The values below are calculated with PBEsol in ABINIT and cover the lattice parameter a and formation energy of 10 crystals of space group I-42m. The calculations do not produce the mean atomic mass, which follows from the chemical formula.

| crystal | mean atomic mass (u) | a (Å) | formation energy (eV/atom) |
|---|---|---|---|
| Ba6SiGeO10 | 60.3 | 7.2543 | −2.749 |
| TlAg2PS4 | 72.4 | 6.5557 | −0.271 |
| TiAg4Se4 | 88.4 | 6.0880 | −0.377 |
| NaAg2PS4 | 49.7 | 6.0844 | −0.443 |
| TiAg4S4 | 67.5 | 5.9061 | −0.484 |
| Cu2AgSbSe4 | 84.1 | 5.7797 | −0.120 |
| Ga4SbAs3 | 78.2 | 5.7773 | −0.252 |
| Cu2AgAsSe4 | 78.2 | 5.7347 | −0.091 |
| Cu2AgPSe4 | 72.7 | 5.7114 | −0.115 |
| Ga3SbP4 | 56.9 | 5.6368 | −0.079 |

Of all crystals listed, Ba6SiGeO10 shows the largest lattice parameter a, at 7.2543 Å, while Ga3SbP4 shows the smallest, at 5.6368 Å. A higher formation energy largely goes together with a smaller lattice parameter a, though not for every pair of crystals. TlAg2PS4 departs from this trend: its formation energy is higher than that of TiAg4S4 (−0.271 eV/atom against −0.484 eV/atom), yet its lattice parameter a is larger (6.5557 Å against 5.9061 Å).